# Computed volume per atom, density of states near the Fermi level and density for a set of crystals that contain titanium

Here we compare 17 crystals that contain titanium in terms of their volume per atom, density of states near the Fermi level and density. The values were computed with HSEsol, using the unnamed code. It should be kept in mind that the mean atomic mass follows from the formula alone and is not a computed result.

| crystal | structure | volume per atom (Å³) | DOS within 0.2 eV of the Fermi level (states/eV per atom) | density (g/cm³) | mean atomic mass (u) |
|---|---|---|---|---|---|
| TiW2CN2 | Cm | 9.733 | 0.0 | 12.95 | 75.93 |
| Ti2Nb2CN3 | P4mm | 9.930 | 0.3 | 7.01 | 41.95 |
| TiTa2NbN4 | Pmm2 | 10.233 | 0.4 | 11.33 | 69.84 |
| Ti4CN2 | I-4m2 | 10.611 | 0.5 | 5.18 | 33.07 |
| TiMoN | Imma | 11.533 | 0.4 | 7.57 | 52.61 |
| Ti2N | CdI2 type | 11.900 | 0.7 | 5.10 | 36.58 |
| Ti2AlN | P6_3/mmc | 12.662 | 0.4 | 4.48 | 34.18 |
| Ti2C | CdI2 type | 12.812 | 0.4 | 4.65 | 35.91 |
| Ti2VSi4Ge2 | C222 | 13.645 | 0.3 | 5.47 | 44.92 |
| TiSi2 | Cmcm | 13.714 | 0.2 | 4.20 | 34.68 |
| Ti2MoSi4Ge2 | C222 | 13.882 | 0.2 | 5.97 | 49.92 |
| Ti2NbSi4Ge2 | C222 | 14.333 | 0.2 | 5.74 | 49.58 |
| Ti3Ir | Pm-3n | 15.105 | 0.8 | 9.23 | 83.96 |
| Ti6Si2Ge | P-62m | 15.321 | 0.4 | 5.01 | 46.22 |
| Ti2S | P6_3/mmc | 15.325 | 0.4 | 4.62 | 42.60 |
| Ti4Al3 | P6/mmm | 15.726 | 0.4 | 4.11 | 38.92 |
| Ti3Sn | Cu3Au type | 17.326 | 0.8 | 6.28 | 65.58 |

As a rule, crystals with a higher density also tend to have a higher mean atomic mass, though the tendency is not strict. One exception is Ti4CN2: its density of 5.18 g/cm³ is higher than that of Ti4Al3 (4.11 g/cm³), but its mean atomic mass, 33.07 u, is lower than the 38.92 u of Ti4Al3. Although the atoms of Ti4Al3 are heavier, it is the less dense of the two. The reason is that they take up more room: 15.726 Å³ per atom, against 10.611 Å³ for Ti4CN2. Another case is Ti2Nb2CN3 compared with Ti2NbSi4Ge2. Although Ti2Nb2CN3 has a higher density (7.01 g/cm³ versus 5.74 g/cm³), its mean atomic mass (41.95 u) is lower than that of Ti2NbSi4Ge2 (49.58 u). Why is Ti2NbSi4Ge2 less dense than Ti2Nb2CN3 when its atoms are heavier? They take up more room, 14.333 Å³ per atom against 9.930 Å³, and since density is mass over volume, that settles it. The density spans a range from 4.11 g/cm³ for Ti4Al3 to 12.95 g/cm³ for TiW2CN2. Whether every crystal listed here can be made is not something these calculations can answer, and some are known only on paper.